**Table: density and band gap of crystals that contain magnesium**

Here are density and band gap for 10 crystals that contain magnesium. None of these are measured. They were calculated with PBEsol in GPAW.

| crystal | structure | density (g/cm³) | band gap (eV) |
|---|---|---|---|
| LiMgPdSn | P4_222 | 6.3 | 0.00 |
| SrMgCuP2 | P3m1 | 3.9 | 0.00 |
| MgSn | rock salt | 4.6 | 0.00 |
| BaMg2Sb2 | P-3m1 | 4.5 | 0.78 |
| Mg2TiSnO6 | P4/mmm | 4.4 | 1.06 |
| MgCdSi2As2P2 | P-4 | 3.8 | 1.26 |
| LiMgP | half-Heusler | 1.9 | 1.40 |
| MgZn3S4 | P-43m | 3.6 | 2.29 |
| MgZnS2 | Cm | 3.1 | 2.71 |
| Cs3MgBr5 | I4/mcm | 3.9 | 3.84 |

The density ranges from 1.9 g/cm³ for LiMgP to 6.3 g/cm³ for LiMgPdSn. Compare band gap and density. In most cases, the crystal with the larger band gap has the lower density. Cs3MgBr5 and LiMgP are one exception. The band gap of Cs3MgBr5 is larger (3.84 eV against 1.40 eV). But its density is higher (3.9 g/cm³ against 1.9 g/cm³). Split the table in two. The 3 crystals that contain tin have a mean density of 5.1 g/cm³. The rest have a mean of 3.5 g/cm³. A caveat: calculations of this kind cannot tell us if every crystal here can be made. Some are known only on paper.